The following table contains the volume per atom, Poisson's ratio, band gap and Debye temperature of 8 crystals of four elements. None of the values are measured. They were obtained from calculations with AM05 in VASP.

\begin{tabular}{lrrrr}
\hline
crystal & volume per atom (Å³) & Poisson's ratio & band gap (eV) & elastic Debye temperature (K) \\
\hline
Cs2YAgI6 (Fm-3m) & 43.281 & 0.3468 & 2.4 & 110.1 \\
Cs2YAgCl6 (Fm-3m) & 30.554 & 0.3603 & 3.7 & 155.0 \\
Mg2AlCuSe4 (I-42m) & 23.841 & 0.3381 & 1.4 & 263.2 \\
Ca3Ag3AsP2 (P-62m) & 19.661 & 0.2422 & 0.0 & 355.5 \\
GaInCu2O4 (P-3m1) & 12.344 & 0.3602 & 0.5 & 381.4 \\
ScGaCu2O4 (P-3m1) & 11.833 & 0.3490 & 1.1 & 449.6 \\
Sr2TiPbO6 (P4/mmm) & 13.713 & 0.2681 & 0.5 & 494.1 \\
Ba2TiSnO6 (Fm-3m) & 13.308 & 0.2387 & 3.0 & 541.7 \\
\hline
\end{tabular}

The volume per atom and the Debye temperature tend to move in opposite directions: most crystals with a larger volume per atom have a lower Debye temperature. A case that does not fit is that of Sr2TiPbO6 and GaInCu2O4. The volume per atom is 13.713 Å³ for Sr2TiPbO6 and 12.344 Å³ for GaInCu2O4, and the Debye temperature is 494.1 K and 381.4 K, so the crystal with the larger volume per atom here has the higher Debye temperature.

The 4 crystals that contain oxygen have a mean Debye temperature of 466.7 K, compared with 220.9 K for the others. Among the crystals in the table, Ba2TiSnO6 has the highest Debye temperature, at 541.7 K, and Cs2YAgI6 the lowest, at 110.1 K.